The table below lists the minimum direct gaps of 8 crystals of space group P4/nmm, as calculated with SCAN in VASP 6.6.1. Relaxation of the crystal structures had been carried out beforehand with PBE. Unlike the other columns, the mean atomic mass was taken from the formula rather than calculated.

| crystal | mean atomic mass (u) | minimum direct gap (eV) |
|---|---|---|
| LiBeAs | 30.29 | 1.66 |
| LaCuSeO | 74.36 | 1.89 |
| CsLiBr2 | 74.91 | 5.05 |
| SnBrCl | 78.02 | 3.06 |
| BaBrCl | 84.23 | 4.87 |
| PbClF | 87.22 | 3.75 |
| PbBrF | 102.03 | 2.92 |
| PbIF | 117.70 | 2.60 |

The minimum direct gap ranged from 1.66 eV for LiBeAs to 5.05 eV for CsLiBr2. No clear relation between the minimum direct gap and the mean atomic mass was apparent in this table.